Density, formation energy and mean nearest-neighbour distance of crystals of space group Cmmm

Calculations with SevenNet-l3i5 in SevenNet 0.13.0 supply the density, formation energy and mean nearest-neighbour distance of 20 crystals of space group Cmmm, which the following table sets side by side. Unlike the other columns, the mean atomic mass needs no calculation beyond the formula itself.

| crystal | mean atomic mass (u) | density (g/cm³) | formation energy (eV/atom) | mean nearest-neighbour distance (Å) |
|---|---|---|---|---|
| Sc3AlN4 | 27 | 4.2 | -1.6838 | 2.188 |
| MgCuF4 | 27 | 3.9 | -2.5345 | 1.981 |
| Cr2AlB2 | 31 | 5.3 | -0.5144 | 2.025 |
| TiGeO4 | 31 | 5.0 | -2.3159 | 1.927 |
| SiTeO4 | 37 | 5.6 | -1.5350 | 1.862 |
| Co3NiSi8 | 38 | 4.9 | -0.4823 | 2.307 |
| Mn2GaB2 | 40 | 7.2 | -0.3968 | 2.022 |
| ZrNb3O8 | 41 | 6.4 | -2.5021 | 2.185 |
| HfTi3S8 | 48 | 3.9 | -1.2368 | 2.395 |
| ZrTi2N | 50 | 5.5 | -0.9790 | 2.137 |
| GaInO2 | 54 | 4.5 | -1.3215 | 2.016 |
| Ba3SrSi8 | 60 | 4.0 | -0.3372 | 2.742 |
| CoCu | 61 | 9.0 | 0.1127 | 2.513 |
| Co3Pd2Si3Ge2 | 62 | 7.4 | -0.3000 | 2.371 |
| LuTaO4 | 70 | 8.9 | -3.2098 | 2.029 |
| HfTiN | 80 | 9.5 | -1.3034 | 2.149 |
| CoPd | 83 | 10.3 | 0.0535 | 2.567 |
| Zr2ZnInNi | 84 | 7.6 | -0.3893 | 2.632 |
| AlWSe4 | 88 | 6.3 | -0.3135 | 2.514 |
| TaMo3 | 117 | 11.9 | -0.0951 | 2.709 |

Where the mean nearest-neighbour distance is larger, the formation energy tends to be higher too. With a mean nearest-neighbour distance of 2.188 Å, Sc3AlN4 outranks Mn2GaB2 at 2.022 Å. Its formation energy, however, comes out lower: -1.6838 eV/atom for Sc3AlN4 against -0.3968 eV/atom for Mn2GaB2. Ba3SrSi8 has the largest mean nearest-neighbour distance in the table, 2.742 Å, while SiTeO4 has the smallest, 1.862 Å.